## Calculated density of states near the Fermi level, lattice parameter c and lattice parameter b across crystals of space group P2/m that contain oxygen

The table lists 8 crystals of space group P2/m that contain oxygen. For each one it gives the density of states near the Fermi level, lattice parameter c and lattice parameter b. All values were calculated with PBE in VASP.

| crystal | DOS within 0.2 eV of the Fermi level (states/eV per atom) | c (Å) | b (Å) |
|---|---|---|---|
| NaLiNi2O4 | 0.429 | 5.23 | 2.9326 |
| Li4MnCuO4 | 0.300 | 6.67 | 2.8276 |
| Li2VGaO4 | 0.328 | 5.20 | 2.9045 |
| LiNi2AgO4 | 0.373 | 5.35 | 2.9358 |
| Sc4Te3O3 | 0.494 | 7.87 | 3.4497 |
| Li2VInO4 | 0.349 | 5.46 | 3.0280 |
| Li2ScVO4 | 0.332 | 5.24 | 3.0012 |
| LiV2AgO4 | 0.572 | 6.32 | 3.0869 |

- LiV2AgO4 has the highest density of states near the Fermi level in the table, at 0.572 states/eV per atom. Li4MnCuO4 has the lowest, at 0.300 states/eV per atom.
- Sort the crystals by lattice parameter b, and the density of states near the Fermi level mostly climbs along with it.
- Li2VInO4 and NaLiNi2O4 go against the trend. The lattice parameter b is 3.0280 Å for Li2VInO4 and 2.9326 Å for NaLiNi2O4. But the density of states near the Fermi level is 0.349 states/eV per atom for Li2VInO4 and 0.429 states/eV per atom for NaLiNi2O4, so it is lower for Li2VInO4.